Listed in this table are 12 crystals of three elements, together with their density, band gap and volume per atom. All values were calculated with r2SCAN+D3(BJ) using GPAW 26.7.0.

| crystal | density (g/cm³) | band gap (eV) | volume per atom (Å³) |
|---|---|---|---|
| SnSbBr (P3m1) | 5.5 | 0.00 | 32.2 |
| MgSiSb2 (P3m1) | 4.1 | 0.00 | 30.2 |
| HfNb2Te6 (P-31m) | 7.6 | 0.00 | 27.6 |
| HfTeS (C2/m) | 6.9 | 0.00 | 27.1 |
| CaMg2Cl6 (C2/m) | 2.3 | 5.73 | 23.7 |
| LiPSe2 (Cc) | 3.9 | 0.96 | 21.0 |
| TiSeS (P6_3mc) | 4.3 | 0.00 | 20.6 |
| ZnGa2S4 (I-42m) | 3.9 | 2.52 | 20.4 |
| TiSeS (P3m1) | 4.3 | 0.00 | 20.4 |
| Al4PN3 (P-6m2) | 2.1 | 1.61 | 18.1 |
| K2SiF6 (Fm-3m) | 2.9 | 8.77 | 14.0 |
| MgSiN2 (P-6m2) | 2.6 | 0.00 | 12.8 |

Of the crystals in the table, HfNb2Te6 has the highest density, at 7.6 g/cm³, and Al4PN3 the lowest, at 2.1 g/cm³. A tendency is apparent: the density is mostly lower in those crystals where the band gap is larger.

Compare K2SiF6 and Al4PN3: the band gap is larger for K2SiF6 (8.77 eV against 1.61 eV), whereas the density of K2SiF6 is higher (2.9 g/cm³ against 2.1 g/cm³). This does not follow the tendency. Of the crystals listed, 3 contain magnesium. Their mean density is 3.0 g/cm³, compared with 4.6 g/cm³ for the others.